Computed bulk modulus, formation energy, mean nearest-neighbour distance and shear modulus of crystals that contain titanium

Calculated values of bulk modulus, formation energy, mean nearest-neighbour distance and shear modulus follow for 8 crystals that contain titanium. Method: PET-OMat-S. Program: UPET 0.3.1.

```
crystal     structure  bulk modulus (GPa)  formation energy (eV/atom)  mean nearest-neighbour distance (Å)  shear modulus (GPa)
Ti4CN3         P4/mmm               263.9                     -1.5754                                 2.12                  174
Ti2NiIrSi4         Pm               155.8                     -0.4604                                 2.42                   50
TiTa3Si4        Pm-3m               141.4                     -0.1662                                 2.57                   42
TiTaAl2          Pmmm               129.5                     -0.3245                                 2.82                   63
TiNbAl2Cu4       Pmm2               126.3                     -0.1367                                 2.66                   53
TiAl2Rh          R-3m               117.3                     -0.4444                                 2.64                   40
Ti3Al8           C2/m               103.0                     -0.3401                                 2.73                   66
Ti2NiSe2S2         Cm                80.0                     -1.0318                                 2.43                   46
```

The formation energy ranges from -1.5754 eV/atom for Ti4CN3 to -0.1367 eV/atom for TiNbAl2Cu4. Crystals with a larger mean nearest-neighbour distance mostly have a higher formation energy as well.

The trend fails for TiTaAl2 and TiNbAl2Cu4. Of the two, TiTaAl2 has the larger mean nearest-neighbour distance, at 2.82 Å against 2.66 Å. Yet its formation energy of -0.3245 eV/atom is lower than the -0.1367 eV/atom of TiNbAl2Cu4. Grouped by whether they contain aluminium: mean formation energy is -0.3114 eV/atom for the 4 that do and -0.8085 eV/atom for those that do not.